### Young's modulus, lattice parameter b and maximum zone-centre phonon frequency without LO shift of crystals of space group P2/m that contain chlorine: calculated values

We consider 7 crystals of space group P2/m that contain chlorine. For each of them, Young's modulus, lattice parameter b and maximum zone-centre phonon frequency without LO shift were calculated with MACE-MPA-0, using MACE 0.3.16.

| crystal | Young's modulus (GPa) | b (Å) | max. phonon at Γ, no LO shift (cm⁻¹) |
|---|---|---|---|
| K6BrCl5 | 22.89 | 4.56 | 181 |
| GaHgS2Cl | 32.19 | 3.50 | 354 |
| ZnGaS2Cl | 42.10 | 3.47 | 365 |
| GaCdS2Cl | 44.85 | 3.48 | 356 |
| AlCdS2Cl | 51.44 | 3.46 | 422 |
| Y4SbClO4 | 89.56 | 3.85 | 413 |
| Y4PClO4 | 132.51 | 3.85 | 460 |

The Young's modulus ranges from 22.89 GPa for K6BrCl5 to 132.51 GPa for Y4PClO4. So Y4PClO4 has the highest value, and K6BrCl5 has the lowest. Compare any two crystals in the table. In most cases, the one with the higher Young's modulus also has the higher maximum zone-centre phonon frequency without LO shift. GaCdS2Cl and ZnGaS2Cl run against this tendency. Although GaCdS2Cl has the higher Young's modulus (44.85 GPa, compared with 42.10 GPa for ZnGaS2Cl), its maximum zone-centre phonon frequency without LO shift of 356 cm⁻¹ is lower than the 365 cm⁻¹ of ZnGaS2Cl. The mean Young's modulus depends on the group. It is 42.64 GPa for the 4 crystals that contain sulfur. It is 81.65 GPa for those that do not.